Calculations with r2SCAN in VASP were carried out for 7 point defects in crystals that contain silicon. The table gives the resulting density of states near the Fermi level, distance to the site's neighbours and change in volume per atom.

```
crystal,crystal structure,defect,DOS within 0.4 eV of the Fermi level (states/eV per atom),mean distance to neighbours (Å),change in volume (%)
TiSi2,Cmcm,25% Sb,0.520,3.0984,15.6
TaSi2,P6_222,"Ge-doped, cell of 27 atoms",0.286,2.8658,0.6
NiPt3Si4,P2_1/m,12.5% Cu,0.253,2.5641,-0.8
Co3Pt5Si7Ge,Pm,7.14% Al,0.217,2.5772,0.5
CoNiSi4,R-3m,6.25% Ge,0.184,2.3479,1.0
SiGeSn,P3m1,"Al-doped, cell of 24 atoms",0.135,2.4555,-2.0
Si3Ge7C6,Cm,8.33% P,0.134,2.3826,4.1
```

There is a general tendency for the density of states near the Fermi level to be higher in crystals whose distance to the site's neighbours is larger. Co3Pt5Si7Ge with 7.14% Al and NiPt3Si4 with 12.5% Cu run against this tendency. Co3Pt5Si7Ge with 7.14% Al has the larger distance to the site's neighbours of the two (2.5772 Å against 2.5641 Å), yet its density of states near the Fermi level is lower (0.217 states/eV per atom against 0.253 states/eV per atom). The highest density of states near the Fermi level in the table belongs to TiSi2 with 25% Sb, at 0.520 states/eV per atom. The lowest belongs to Si3Ge7C6 with 8.33% P, at 0.134 states/eV per atom. Of the crystals in the table, 3 contain germanium. Their mean density of states near the Fermi level is 0.162 states/eV per atom, while that of the other crystals is 0.311 states/eV per atom.